The table below gives the ionisation energy and electron affinity of 12 films with (100) faces, all calculated with PBEsol in GPAW.

| crystal | crystal structure | film | ionisation energy (eV) | electron affinity (eV) |
|---|---|---|---|---|
| ZrTiO4(100) | Pmn2_1 | 3.9 Å | 7.61 | 3.40 |
| MgSiO3(100) | C2/m | 5.2 Å | 6.38 | 3.42 |
| ZnCd2SeS2(100) | Imm2 | 6.1 Å | 5.83 | 4.04 |
| YAgTe2(100) | P-42_1m | 10.4 Å | 5.20 | 4.66 |
| TeSe(100) | C2 | 16.7 Å | 5.06 | 4.97 |
| K2PtH4(100) | I4/mmm | 8.5 Å | 5.00 | 2.35 |
| BaHCl(100) | P4/nmm | 8.7 Å | 4.80 | 1.30 |
| Cd2Pb3Te5(100) | C2/m | 6.4 Å | 4.71 | 4.62 |
| Si3Sn(100) | Pmn2_1 | 10.1 Å, H-capped | 4.60 | 3.69 |
| SiGe(100) | I-4m2 | 7.8 Å, H-capped | 4.54 | 3.51 |
| OsSnS(100) | Pmn2_1 | 7.6 Å | 4.39 | 4.37 |
| BaTe3(100) | P-42_1m | 4.0 Å | 4.35 | 3.73 |

Of all the crystals here, ZrTiO4(100) has the highest ionisation energy (7.61 eV) and BaTe3(100) the lowest (4.35 eV). The electron affinity and the ionisation energy seem to vary quite independently of each other in these crystals.